**Crystals of space group R-3m: mean nearest-neighbour distances**

Here are mean nearest-neighbour distances for 14 crystals of space group R-3m. The calculations used PBEsol and were carried out in VASP 6.6.1. The column of mean atomic mass comes from the chemical formula alone.

| crystal | mean atomic mass (u) | mean nearest-neighbour distance (Å) |
|---|---|---|
| MgHfN2 | 57.70 | 2.208 |
| Ta2VMoC4 | 69.60 | 2.161 |
| Ti2MnNi3O8 | 32.48 | 1.906 |
| Mn6GaInC2 | 53.82 | 2.055 |
| Ni4Rh | 67.54 | 2.464 |
| CoCu4 | 62.62 | 2.496 |
| ZrCdBi2 | 155.40 | 3.196 |
| Ca3Ta2O8 | 46.93 | 1.948 |
| B13N2 | 11.24 | 1.595 |
| NaPd2O3 | 47.30 | 2.084 |
| ScTlS2 | 78.36 | 2.718 |
| Sc3Al2N5 | 25.89 | 2.138 |
| CsGa7 | 77.62 | 2.704 |
| NaClF2 | 24.11 | 1.961 |

The mean nearest-neighbour distance ranges from 1.595 Å for B13N2 to 3.196 Å for ZrCdBi2. A higher mean atomic mass tends to go with a larger mean nearest-neighbour distance. Ta2VMoC4 and CoCu4 run against this tendency. The mean atomic mass of Ta2VMoC4 is higher, at 69.60 u against 62.62 u. Yet its mean nearest-neighbour distance is smaller, at 2.161 Å against 2.496 Å.